Listed below are 6 crystals of space group Cm with their mean nearest-neighbour distance and lattice parameter c. The values were calculated in SIESTA at the PBE+U level.

| crystal | mean nearest-neighbour distance (Å) | c (Å) |
|---|---|---|
| Na4VInO6 | 2.0124 | 5.017 |
| Na2Li2VInO6 | 1.8808 | 5.400 |
| Li4VInO6 | 1.8426 | 5.079 |
| NbVO5 | 1.7843 | 4.079 |
| VMn2PO7 | 1.7226 | 4.801 |
| TaVP2O10 | 1.5868 | 6.395 |

No clear relation between the lattice parameter c and the mean nearest-neighbour distance was seen in this table. The mean nearest-neighbour distance ranged from 1.5868 Å for TaVP2O10 to 2.0124 Å for Na4VInO6.